The table below lists the maximum atomic spin moment and mean nearest-neighbour distance of 8 films with (001) faces that contain iron, calculated with PBEsol in GPAW.

| crystal | crystal structure | film | max. spin moment of an atom (μB) | mean nearest-neighbour distance (Å) |
|---|---|---|---|---|
| KFeCl3(001) | Pnma | 21.3 Å | 3.4 | 2.5392 |
| FeNi(001) | Pmma | 17.2 Å | 2.8 | 2.4510 |
| Fe2Ni3(001) | – | 9 Å, Fe at the surface | 2.7 | 2.4487 |
| Fe7Mo2(001) | – | 13 Å, Mo at the surface | 2.4 | 2.4431 |
| Fe(001) | bcc | 9.8 Å | 2.9 | 2.4157 |
| FeGe(001) | P2_13 | 4.6 Å | 2.1 | 2.4015 |
| FeSi(001) | P2_13 | 4.4 Å | 1.9 | 2.2917 |
| Fe2MoB4(001) | Immm | 12.5 Å | 1.6 | 1.9379 |

Crystals with a larger mean nearest-neighbour distance tend to have a larger maximum atomic spin moment as well, although the relation is not strict. Fe2Ni3(001) departs from this tendency: its mean nearest-neighbour distance is larger than that of Fe(001) (2.4487 Å against 2.4157 Å), yet its maximum atomic spin moment is smaller (2.7 μB against 2.9 μB). In mean nearest-neighbour distance, Fe(001) and FeGe(001) are almost equal, at 2.4157 Å and 2.4015 Å. In maximum atomic spin moment, by contrast, they differ distinctly, at 2.9 μB and 2.1 μB. Of the crystals in the table, KFeCl3(001) has the largest maximum atomic spin moment (3.4 μB) and Fe2MoB4(001) the smallest (1.6 μB).